This table holds the defect formation energy and density of states near the Fermi level for 12 point defects in crystals that contain nitrogen. None of it is measured: the numbers were computed with PBEsol, using VASP.

| crystal | crystal structure | defect | defect formation energy (eV) | DOS within 0.4 eV of the Fermi level (states/eV per atom) |
|---|---|---|---|---|
| TaWMoN3 | R3 | Mo vacancy, cell of 23 atoms | -0.997 | 0.27 |
| ZrHfN2 | P-6m2 | N vacancy, cell of 35 atoms | 3.679 | 0.28 |
| Zr2Ti2CN3 | R3m | N vacancy (next to 3 Ti and 3 Zr), cell of 31 atoms | 3.030 | 0.34 |
| Ti4MoN5 | C2/m | Ti vacancy (site 1 of 2), cell of 29 atoms | 3.342 | 0.36 |
| HfTa2Nb3N6 | Amm2 | Ta-on-Nb antisite (site 2 of 3), cell of 24 atoms | 0.151 | 0.27 |
| TaNb5C2N4 | Cm | Nb vacancy (site 3 of 5), cell of 23 atoms | 3.116 | 0.35 |
| Ni3N | P6_322 | Ni vacancy, cell of 23 atoms | 1.009 | 0.71 |
| Hf2CN | R-3m | N interstitial, cell of 29 atoms | 2.512 | 0.21 |
| HfTi2CN2 | Cm | C vacancy, −1.5% biaxial strain in the (11-20) plane, cell of 23 atoms | 1.271 | 0.35 |
| Co3CuN | Pm-3m | Cu vacancy, cell of 34 atoms | 1.411 | 1.15 |
| ZrHf3C2N2 | Pm | N vacancy (next to 4 Hf and 2 Zr), cell of 31 atoms | 3.429 | 0.23 |
| Hf2Ti2NbN5 | Cm | Ti-on-Hf antisite (site 2 of 2), cell of 30 atoms | 0.121 | 0.39 |

The highest defect formation energy belongs to the N vacancy in ZrHfN2, with 3.679 eV, and the lowest defect formation energy to the Mo vacancy in TaWMoN3, with -0.997 eV. Knowing the density of states near the Fermi level of a crystal here does not tell you much about its defect formation energy. The mean defect formation energy is 3.379 eV among the 3 crystals that contain zirconium and 1.326 eV among the rest.

All defects here are neutral. Their energies refer to atoms exchanged with the pure elements.